### Band gap and mean nearest-neighbour distance of films with (100) faces that contain selenium

This table holds 10 films with (100) faces that contain selenium. For each one it gives the band gap and mean nearest-neighbour distance, as calculated with r2SCAN in the unnamed plane-wave code.

| crystal | crystal structure | film | band gap (eV) | mean nearest-neighbour distance (Å) |
|---|---|---|---|---|
| Si2SeO3(100) | – | 8 Å, Se at the surface | 0.0 | 1.86 |
| FeSe2(100) | Pnnm | 16.5 Å | 0.0 | 2.33 |
| Ga2AgAsSe2(100) | I-4m2 | 4.0 Å | 0.4 | 2.38 |
| BeAg2SnSe4(100) | I-4 | 14.7 Å | 0.0 | 2.38 |
| NbPSe(100) | Immm | 8.6 Å | 0.0 | 2.46 |
| Mg2Zn2HgSe5(100) | I-4m2 | 8.3 Å | 1.7 | 2.47 |
| In2CuAsSe2(100) | I-4m2 | 6.3 Å | 0.0 | 2.50 |
| HfGeSe(100) | P4/nmm | 3.7 Å | 0.0 | 2.59 |
| CdSn4Se5(100) | I4/m | 9.3 Å | 0.7 | 2.73 |
| SnPb2Se3(100) | Immm | 6.4 Å | 0.0 | 2.90 |

- The mean nearest-neighbour distance is largest for SnPb2Se3(100) (2.90 Å) and smallest for Si2SeO3(100) (1.86 Å).
- For these crystals, the mean nearest-neighbour distance and the band gap do not seem to be related.
- Compare Mg2Zn2HgSe5(100) with In2CuAsSe2(100). Their mean nearest-neighbour distance is close, 2.47 Å and 2.50 Å. But the band gap is 1.7 eV for Mg2Zn2HgSe5(100) and 0.0 eV for In2CuAsSe2(100).